A table of density of states near the Fermi level and work function for films with (100) faces

Below are the density of states near the Fermi level and work function of 11 films with (100) faces. They come from LDA calculations in GPAW 26.7.0. The structures come from an earlier relaxation with PBE.

| crystal | crystal structure | film | DOS within 0.2 eV of the Fermi level (states/eV per atom) | work function (eV) |
|---|---|---|---|---|
| InBi(100) | – | 10 Å, Bi at the surface | 0.393 | 4.18 |
| Al4CuIr(100) | I422 | 6.1 Å | 0.399 | 4.48 |
| Pd2SiGe(100) | Pmn2_1 | 6.9 Å | 0.358 | 4.83 |
| TiAlPdAs(100) | Pmn2_1 | 3.6 Å | 0.785 | 4.42 |
| Pt5Re2Mo3(100) | – | 11 Å, Re at the surface | 0.831 | 5.67 |
| TiSi(100) | Pnma | 9.8 Å | 0.599 | 3.27 |
| Pt2SiGe(100) | Pmn2_1 | 3.7 Å | 0.540 | 4.99 |
| HfW(100) | Cmmm | 8.3 Å | 1.231 | 3.86 |
| In2BiSb(100) | – | 10 Å, Sb at the surface | 0.346 | 4.28 |
| TaWSi4(100) | Cmmm | 6.9 Å | 0.719 | 4.51 |
| Pt3W(100) | I4/mmm | 7.8 Å | 0.648 | 5.70 |

The highest density of states near the Fermi level in the table belongs to HfW(100) (1.231 states/eV per atom). The lowest density of states near the Fermi level belongs to In2BiSb(100) (0.346 states/eV per atom). Density of states near the Fermi level and work function vary without a clear pattern across the table. For the 3 crystals that contain tungsten, the density of states near the Fermi level averages 0.866 states/eV per atom. The remaining crystals average 0.531 states/eV per atom.